## Minimum direct gap, ionisation energy and electron affinity of films with (001) faces that contain oxygen

For 9 films with (001) faces that contain oxygen, the minimum direct gap, ionisation energy and electron affinity given here were computed with WC, using SIESTA. Atomic positions and cells were taken from a prior relaxation with PBEsol.

\begin{tabular}{lrrrrr}
\hline
crystal & crystal structure & film & minimum direct gap (eV) & ionisation energy (eV) & electron affinity (eV) \\
\hline
MgTaNbO6(001) & P-42\_1m & 9.2 Å & 1.79 & 7.458 & 5.7 \\
ZnSiO3(001) & C2/m & 16.6 Å & 2.88 & 7.712 & 4.8 \\
SiGeN2O(001) & P2\_1 & 4.8 Å & 2.89 & 6.467 & 3.9 \\
TiO2(001) & Pnma & 13.5 Å & 2.73 & 6.428 & 3.8 \\
HfTiO4(001) & P2/c & 10.1 Å & 2.19 & 5.881 & 3.7 \\
ZrTiO4(001) & P2/c & 7.6 Å & 2.41 & 5.878 & 3.5 \\
HfGeO4(001) & P2/c & 4.9 Å & 2.59 & 5.508 & 2.9 \\
SrWO4(001) & I4\_1/a & 8.9 Å & 4.37 & 6.936 & 2.6 \\
Sr2TiO4(001) & I4/mmm & 12.5 Å & 2.08 & 3.589 & 1.6 \\
\hline
\end{tabular}

At 7.712 eV, the ionisation energy of ZnSiO3(001) is the highest listed, whereas that of Sr2TiO4(001), at 3.589 eV, is the lowest. On the whole, the ionisation energy follows the electron affinity. Where the electron affinity is larger, the ionisation energy is usually higher too.

Compare HfTiO4(001) with SrWO4(001). The former has the larger electron affinity, 3.7 eV against 2.6 eV, but its ionisation energy is lower, 5.881 eV against 6.936 eV. The 4 crystals that contain titanium have a mean ionisation energy of 5.444 eV, while the remaining ones average 6.816 eV.